# Calculated net spin moments per atom of crystals of four elements

For 9 crystals of four elements, the following table gives the net spin moments per atom as calculated with PBE in VASP. The crystal structures come from an earlier relaxation with PBEsol. The formula fixes the mean atomic mass, so this column does not depend on the calculations.

| crystal | mean atomic mass (u) | net moment per atom (μB) |
|---|---|---|
| Ba3Mn2IrO9 (R3m) | 57.21 | 0.07 |
| Mn2GaCo4Ge (R-3m) | 61.00 | 1.13 |
| ScFeBi2O6 (R3) | 61.48 | 0.50 |
| NbFePb2O6 (P4/mmm) | 65.91 | 0.37 |
| Mn3In2Re3C2 (P-4m2) | 97.71 | 0.65 |
| NaTiBrN (R3m) | 41.19 | 0.25 |
| ZrHfMo2O8 (C222) | 49.13 | 0.30 |
| Nb2VWO8 (Pm) | 45.72 | 0.00 |
| Ba3Mn2RhO9 (R3m) | 51.25 | 0.07 |

The net spin moment per atom ranges from 0.00 μB for Nb2VWO8 to 1.13 μB for Mn2GaCo4Ge. In most cases, a crystal with a higher mean atomic mass also has a larger net spin moment per atom. The tendency does not hold for Ba3Mn2IrO9 and ZrHfMo2O8. With 57.21 u against 49.13 u, Ba3Mn2IrO9 has the higher mean atomic mass, yet its net spin moment per atom is smaller: 0.07 μB against 0.30 μB. Another exception appears with NbFePb2O6 and Mn2GaCo4Ge. The mean atomic mass of NbFePb2O6 is higher, 65.91 u compared with 61.00 u for Mn2GaCo4Ge, but its net spin moment per atom (0.37 μB) is smaller than that of Mn2GaCo4Ge (1.13 μB). Some of these crystals exist only on paper, and calculations of this kind do not show which of them can be made.